Computed surface energy, band gap, mean nearest-neighbour distance and work function for a set of films with (001) faces that contain oxygen

This table gives calculated surface energy, band gap, mean nearest-neighbour distance and work function for 9 films with (001) faces that contain oxygen. The method is PBEsol, and the program is Quantum ESPRESSO.

| crystal | crystal structure | film | surface energy (J/m²) | band gap (eV) | mean nearest-neighbour distance (Å) | work function (eV) |
|---|---|---|---|---|---|---|
| Sr2CuO3(001) | Immm | 12.5 Å | 0.7 | 0.00 | 2.12 | 2.138 |
| Sr2VO4(001) | I4/mmm | 6.3 Å | 0.7 | 0.00 | 2.11 | 1.767 |
| Sr2CuO4(001) | I4/mmm | 12.2 Å | 0.6 | 0.00 | 2.08 | 3.812 |
| Na4IrO4(001) | I4/m | 4.7 Å | 0.5 | 0.00 | 2.07 | 3.112 |
| SrRuO3(001) | Pnma | 8.3 Å | 1.3 | 0.00 | 2.03 | 4.541 |
| NbO2(001) | C2/m | 18.9 Å | 1.0 | 0.00 | 1.92 | 2.689 |
| GeO2(001) | I4_1/amd | 6.8 Å | 1.9 | 0.00 | 1.89 | 6.659 |
| RhO2(001) | rutile | 4.6 Å | 2.5 | 0.00 | 1.89 | 5.348 |
| VO2(001) | rutile | 4.2 Å | 1.7 | 0.00 | 1.80 | 4.782 |

As a rule, though not without exceptions, a larger mean nearest-neighbour distance goes with a smaller work function in this table. The tendency does not hold for Sr2CuO4(001) and NbO2(001). The mean nearest-neighbour distance of Sr2CuO4(001) is larger (2.08 Å against 1.92 Å), but its work function is larger (3.812 eV against 2.689 eV). Of all entries, Sr2CuO3(001) shows the largest mean nearest-neighbour distance and VO2(001) the smallest mean nearest-neighbour distance.